**Table of estimated Vickers hardness and Poisson's ratio, crystals of two elements**

Calculated values of estimated Vickers hardness and Poisson's ratio for 12 crystals of two elements follow. Method: PET-OMAD-S. Program: UPET 0.3.1.

```
crystal    structure  estimated Vickers hardness (GPa)  Poisson's ratio
Si7Sn3         I-4m2                               4.4           0.3143
Si7C            P3m1                               8.5           0.2618
Ge3Sn           Fmm2                               3.1           0.3236
Si7Ge3          Imm2                               7.1           0.2560
Ge3C          Pmn2_1                               8.9           0.2557
Si3Ge11           Cm                               6.4           0.2470
BN       zinc blende                              50.9           0.1458
AlP         wurtzite                               6.1           0.2897
AlSb     zinc blende                               4.4           0.2437
Si9C             R3m                               8.0           0.2688
Ge5Sn          I-4m2                               4.7           0.2722
SiC3           P-4m2                              36.9           0.1537
```

A higher estimated Vickers hardness mostly goes with a lower Poisson's ratio in this table. Si9C has a higher estimated Vickers hardness than AlSb (8.0 GPa against 4.4 GPa). Its Poisson's ratio is nevertheless higher: 0.2688 against 0.2437. Of all entries, BN shows the highest estimated Vickers hardness (50.9 GPa) and Ge3Sn the lowest estimated Vickers hardness (3.1 GPa).